With PBEsol in VASP, the density and volume per atom were calculated for 11 crystals that contain tantalum. The table collects the results.

\begin{tabular}{lrrr}
\hline
crystal & structure & density (g/cm³) & volume per atom (Å³) \\
\hline
LaTaGe2O8 & I-4m2 & 6.51 & 12.61 \\
TaNb5N6 & R3 & 7.86 & 12.85 \\
TaPd5 & F-43m & 12.90 & 15.30 \\
Ta3WMo2N6 & P3 & 12.61 & 11.00 \\
Ta2NbWO8 & Pmmm & 9.21 & 11.51 \\
K2NaTaNb2O9 & Pm & 5.37 & 12.62 \\
Ti2TaVMo2 & Imm2 & 8.99 & 15.99 \\
HfTa3O8 & R-3 & 10.89 & 10.79 \\
TaNbSe3 & Pm & 8.72 & 19.46 \\
Ta4N5 & I4/m & 13.27 & 11.04 \\
TaW & Cmme & 18.27 & 16.58 \\
\hline
\end{tabular}

At the top end of the volume per atom range stands TaNbSe3 with 19.46 Å³. The bottom end is HfTa3O8 with 10.79 Å³. Between volume per atom and density there is no evident trend across the listed crystals. The density of a crystal equals its mean atomic mass over its volume per atom. In units of u and Å³, this ratio times 1.6605 is the density in g/cm³. Averaged over the 3 crystals that contain nitrogen, the volume per atom is 11.63 Å³, against 14.36 Å³ for the rest.